In this section we look at 11 indium vacancies, whose defect formation energy and outward shift of the neighbours were calculated with PBEsol in VASP 6.6.1 and are given in the table below.

| crystal | crystal structure | defect | defect formation energy (eV) | mean outward shift of neighbours (Å) |
|---|---|---|---|---|
| In4Sb3As | R3m | In vacancy (site 4 of 4), cell of 31 atoms | 2.31 | -0.44 |
| In4AsP3 | Amm2 | In vacancy (next to 1 As and 3 P), cell of 31 atoms | 3.86 | -0.32 |
| AlInSbAs | R3m | In vacancy, cell of 27 atoms | 3.29 | -0.27 |
| In5AsP4 | Cm | In vacancy (site 4 of 5), cell of 29 atoms | 4.21 | -0.27 |
| Ga2InAsP2 | Cm | In vacancy, cell of 35 atoms | 3.83 | -0.26 |
| InAgSe2 | I-42d | In vacancy, cell of 31 atoms | 3.29 | -0.22 |
| InAu3 | Pmmn | In vacancy, cell of 31 atoms | 0.84 | -0.06 |
| ScAl2In3N6 | P3m1 | In vacancy (site 2 of 3), cell of 35 atoms | 6.22 | 0.10 |
| YScInN3 | P3m1 | In vacancy, cell of 23 atoms | 5.20 | 0.12 |
| GaInN2 | P-4m2 | In vacancy, cell of 31 atoms | 5.96 | 0.12 |
| InP | rock salt | In vacancy, cell of 31 atoms | 2.04 | 0.14 |

The outward shift of the neighbours ranges from -0.44 Å for the In vacancy in In4Sb3As up to 0.14 Å for the In vacancy in InP. In this table, the outward shift of the neighbours and the defect formation energy show no clear relation to each other. Among the crystals, 5 contain arsenic. Their outward shift of the neighbours averages -0.31 Å, and that of the others averages 0.03 Å. The defects considered here are neutral, and their energies refer to atoms exchanged with the pure elements.